**Density, lattice parameter c and bulk modulus for a set of crystals of the NiAs type**

Listed below are 7 crystals of the NiAs type with their density, lattice parameter c and bulk modulus. These are calculated values, obtained with PBE+D3(BJ) in VASP.

```
crystal,density (g/cm³),c (Å),bulk modulus (GPa)
ZnSe,6.4,6.1009,80
GaAs,6.3,6.3584,78
CdSe,6.9,6.6319,68
InSe,6.4,7.2572,54
InTe,6.7,7.6235,45
BiSe,8.9,8.3931,61
BiTe,8.8,8.6618,49
```

In the table, BiSe has the highest density and GaAs the lowest density, with values of 8.9 g/cm³ and 6.3 g/cm³ respectively. There is a general tendency for the lattice parameter c to be larger where the density is higher. For ZnSe and GaAs the tendency is reversed. The density is 6.4 g/cm³ for ZnSe and 6.3 g/cm³ for GaAs, while the lattice parameter c is 6.1009 Å and 6.3584 Å, so that the lattice parameter c of ZnSe is smaller despite its higher density.